The table below lists elastic constant C44, formation energy, shear modulus and elastic constant C12 for 6 crystals that contain silicon. All values were calculated with PBE in CP2K.

| crystal | structure | C44 (GPa) | formation energy (eV/atom) | shear modulus (GPa) | C12 (GPa) |
|---|---|---|---|---|---|
| TiNiSi2 | P4/mmm | 36.5 | -0.477 | 39.16 | 163.75 |
| SnSiO4 | I-4m2 | 70.1 | -1.783 | 66.98 | 99.79 |
| BaHfFe2Si2 | P4mm | 23.1 | -0.317 | 39.18 | 42.88 |
| Si6SnPb | R3m | 38.7 | 0.230 | 43.02 | 38.56 |
| Si3Ge3Sn4 | R3m | 28.8 | 0.150 | 31.27 | 29.18 |
| SiGePb2 | R3m | 20.0 | 0.339 | 22.62 | 23.86 |

The elastic constant C44 ranges from 20.0 GPa for SiGePb2 to 70.1 GPa for SnSiO4. Crystals with a higher shear modulus mostly have a higher elastic constant C44 as well. It is a tendency, not a strict rule. Against this, BaHfFe2Si2 has a higher shear modulus than TiNiSi2 (39.18 GPa against 39.16 GPa). Its elastic constant C44, 23.1 GPa, is lower than that of TiNiSi2, 36.5 GPa. The 3 crystals that contain tin have a mean elastic constant C44 of 45.9 GPa. The others average 26.5 GPa.